The table below has 14 point defects in crystals that contain molybdenum in it. The columns are change in volume per atom and distance to the site's neighbours. None of it is measured. It all comes from PBE+D3(BJ) runs in VASP 6.6.1.

```
crystal,crystal structure,defect,change in volume (%),mean distance to neighbours (Å)
W3MoTe4Se4,Pmm2,25% Bi,0.6,2.921
Mo2Te2SeS,P3m1,12.5% Sb,-0.8,2.775
TiMoSe2S2,P3m1,"I-doped, cell of 36 atoms",1.1,2.769
MoTe2,P2_1/m,12.5% Sb,-1.6,2.739
WMo2Se3S3,Cm,"Sb-doped, cell of 27 atoms",0.3,2.733
WMoTe2S2,Pm,12.5% Sb,1.3,2.726
Ti2WMoS8,P3m1,"Cl-doped, cell of 36 atoms",-0.7,2.504
WMoSe2S2,P-6m2,"Sc-doped, cell of 24 atoms",1.9,2.501
MoSeS,R3m,14.3% Cl,-0.9,2.491
Mo2TeS3,P3m1,"Nb-doped, cell of 24 atoms",0.4,2.452
TiMoS4,P-6m2,"Nb-doped, cell of 24 atoms",0.7,2.449
ReMo2S6,Cm,16.7% P,0.0,2.429
TaMoTe2Se2,Cm,"P-doped, cell of 24 atoms",-0.8,2.424
WMoTe2Se2,Imm2,12.5% P,-1.3,2.410
```

Which crystal has the largest change in volume per atom? That's Sc-doped WMoSe2S2, at 1.9 %. The smallest belongs to MoTe2 with 12.5% Sb, at -1.6 %. In this set of crystals, the distance to the site's neighbours and the change in volume per atom don't show a clear connection. Cl-doped Ti2WMoS8 and Sc-doped WMoSe2S2 have nearly equal distances to the site's neighbours, 2.504 Å and 2.501 Å. Their changes in volume per atom differ clearly, -0.7 % and 1.9 %. Average the change in volume per atom over the 10 crystals that contain sulfur. You get 0.3 %. Over the rest, -0.8 %.